The values in this table were calculated, not taken from elsewhere: volume per atom and lattice parameter c for 11 crystals of space group R3 that contain oxygen, from PBE runs in CP2K.

| crystal | volume per atom (Å³) | c (Å) |
|---|---|---|
| MnAl3O6 | 9.153 | 13.28 |
| Mg2ZrSiO6 | 10.353 | 13.57 |
| LaFe2BiO6 | 12.675 | 13.81 |
| ScGa3O6 | 10.625 | 13.86 |
| MgZnSiGeO6 | 9.886 | 14.01 |
| ScGaIn2O6 | 12.215 | 14.39 |
| Y3GaO6 | 13.451 | 14.67 |
| ScIn3O6 | 13.066 | 14.72 |
| MgGeSn2O6 | 12.894 | 14.76 |
| AlInO3 | 11.696 | 15.21 |
| La2LuInO6 | 15.788 | 15.60 |

The lattice parameter c ranged from 13.28 Å for MnAl3O6 up to 15.60 Å for La2LuInO6. There was a general tendency for a larger lattice parameter c to go with a larger volume per atom. AlInO3 and Y3GaO6 did not fit this. The lattice parameter c of AlInO3 was larger (15.21 Å against 14.67 Å), but its volume per atom was smaller, 11.696 Å³ against 13.451 Å³. I found a further exception in MgZnSiGeO6 compared with LaFe2BiO6. The lattice parameter c of MgZnSiGeO6 was larger (14.01 Å vs. 13.81 Å), but the volume per atom of MgZnSiGeO6 was smaller (9.886 Å³ vs. 12.675 Å³). Averaged over the 4 crystals that contain indium, the lattice parameter c was 14.98 Å. For the others the mean was 13.99 Å.